Below are calculated values of the volume per atom, density and formation energy for 16 crystals of four elements. The method throughout was PBEsol, run in VASP. Mean atomic masses are worked out from the formulae alone and are not part of the computed results.

| crystal | structure | volume per atom (Å³) | density (g/cm³) | formation energy (eV/atom) | mean atomic mass (u) |
|---|---|---|---|---|---|
| LaScNb2O8 | Cm | 13.223 | 5.2 | -3.1436 | 41.5 |
| KScTi2O6 | I-42m | 10.897 | 4.2 | -2.9897 | 27.6 |
| SrCaNb2O6 | Fm-3m | 12.795 | 5.3 | -2.9185 | 41.0 |
| Li2NbBiO6 | Fm-3m | 12.913 | 5.3 | -1.7511 | 41.2 |
| Zr2Nb3CN4 | Immm | 11.146 | 7.9 | -1.3444 | 52.9 |
| La2CdPtGe2 | P-6m2 | 23.611 | 8.6 | -0.8375 | 121.8 |
| TaVCN | P-6m2 | 11.420 | 9.4 | -0.7634 | 64.5 |
| InHgH2O2 | C2 | 13.032 | 7.4 | -0.7106 | 58.2 |
| Co2NiRuSi8 | P4/mmm | 13.175 | 5.3 | -0.4993 | 41.9 |
| Ca2MgNi3H9 | P-3m1 | 8.030 | 4.0 | -0.4519 | 19.3 |
| Al3GaAs3P | Pmm2 | 22.207 | 3.8 | -0.4272 | 50.8 |
| Sn2PbTe2Se | P3m1 | 30.180 | 7.1 | -0.3649 | 129.8 |
| CuAuPd2Sn2 | P-3m1 | 16.785 | 11.7 | -0.2806 | 118.5 |
| Cd2Hg3Te3Se2 | Imm2 | 32.072 | 7.1 | -0.2709 | 136.7 |
| Li5AlAgSn | R3m | 16.603 | 3.6 | -0.2630 | 36.0 |
| NiCuAgPt | Pmmm | 13.285 | 13.3 | 0.0138 | 106.3 |

Of the crystals listed, NiCuAgPt has the highest density, at 13.3 g/cm³, whilst Li5AlAgSn has the lowest, at 3.6 g/cm³. Density and mean atomic mass broadly go together here: a higher density usually comes with a higher mean atomic mass. It does not hold for TaVCN against Cd2Hg3Te3Se2: density 9.4 g/cm³ against 7.1 g/cm³, but mean atomic mass 64.5 u against 136.7 u, so the mean atomic mass of TaVCN is lower. The atoms of Cd2Hg3Te3Se2 are heavier than those of TaVCN but occupy 32.072 Å³ each against 11.420 Å³. The extra room is what makes Cd2Hg3Te3Se2 the less dense crystal. SrCaNb2O6 and Al3GaAs3P also break the pattern. Although SrCaNb2O6 has a higher density than Al3GaAs3P (5.3 g/cm³ and 3.8 g/cm³ respectively), its mean atomic mass is lower: 41.0 u, compared with 50.8 u. Al3GaAs3P is less dense than SrCaNb2O6 despite its heavier atoms, because they take up more room (22.207 Å³ per atom against 12.795 Å³).